The density of states near the Fermi level and work function of films that contain hydrogen

The table below lists the density of states near the Fermi level and work function of 7 films that contain hydrogen, as calculated with PBE in VASP.

| crystal | crystal structure | film | DOS within 0.2 eV of the Fermi level (states/eV per atom) | work function (eV) |
|---|---|---|---|---|
| NaLi2Ga2AgH4(110) | – | 8 Å, Ag at the surface | 0.08 | 3.348 |
| LaScH4(11-20) | R-3m | 7.3 Å | 0.34 | 1.870 |
| TiH2(110) | fluorite | 7.8 Å | 0.51 | 3.174 |
| VMoH(010) | Cm | 7.9 Å | 0.63 | 3.969 |
| TaVH(010) | Fdd2 | 4.5 Å | 0.79 | 4.417 |
| V2Ni3H5(001) | – | 9 Å, V at the surface | 0.69 | 4.146 |
| Co2Ni3H5(001) | – | 9 Å, Co at the surface | 0.77 | 4.790 |

The work function ranged from 1.870 eV for LaScH4(11-20) to 4.790 eV for Co2Ni3H5(001). On the whole, where the work function was larger, the density of states near the Fermi level was higher too. This tendency did not hold for NaLi2Ga2AgH4(110) and LaScH4(11-20). Although NaLi2Ga2AgH4(110) had the larger work function (3.348 eV against 1.870 eV), its density of states near the Fermi level of 0.08 states/eV per atom was lower than the 0.34 states/eV per atom of LaScH4(11-20). The 3 crystals that contain vanadium had a mean work function of 4.177 eV, compared with 3.296 eV for the others.